### Calculated minimum direct gaps of crystals with the zinc-blende structure

Below are 9 crystals with the zinc-blende structure with their minimum direct gaps, as calculated in FLEUR with PBEsol. All geometries were relaxed with PBE beforehand. The mean atomic mass column is taken from the formula rather than from the calculations.

\begin{tabular}{lrr}
\hline
crystal & minimum direct gap (eV) & mean atomic mass (u) \\
\hline
CdS & 0.9 & 72.2 \\
CuCl & 0.4 & 49.5 \\
ZnSe & 1.0 & 72.2 \\
BN & 8.7 & 12.4 \\
AlN & 3.9 & 20.5 \\
GaN & 1.5 & 41.9 \\
BAs & 3.2 & 42.9 \\
BP & 3.4 & 20.9 \\
GaP & 1.5 & 50.3 \\
\hline
\end{tabular}

On the whole, the mean atomic mass and the minimum direct gap move in opposite directions: a higher mean atomic mass tends to come with a smaller minimum direct gap. ZnSe and CuCl do not follow this. The mean atomic mass of ZnSe is higher (72.2 u versus 49.5 u), but its minimum direct gap of 1.0 eV is larger than the 0.4 eV of CuCl. Replacing one element by the next one down its group lowers the minimum direct gap each time (BN 8.7 eV, AlN 3.9 eV, GaN 1.5 eV).